This table gives calculated density and lattice parameter a for 10 crystals of space group P6_322. The calculations used HSE06 and were run in the unnamed plane-wave code.

| crystal | density (g/cm³) | a (Å) |
|---|---|---|
| Ca2ZnTe3 | 4.9 | 7.543 |
| MgNi2Te3 | 7.1 | 7.082 |
| Zr3N | 6.6 | 5.644 |
| BaGa2O4 | 5.0 | 5.328 |
| BaAl2O4 | 4.1 | 5.208 |
| Ti3N | 4.8 | 5.111 |
| W3N | 18.0 | 5.054 |
| Mo3N | 9.7 | 5.021 |
| Al5W | 5.8 | 4.880 |
| Al5Mo | 4.2 | 4.880 |

The lattice parameter a of Ti3N (5.111 Å) is close to that of W3N (5.054 Å). Their density, however, differs clearly, at 4.8 g/cm³ against 18.0 g/cm³. Sorting by lattice parameter a leaves the density scattered without a visible pattern.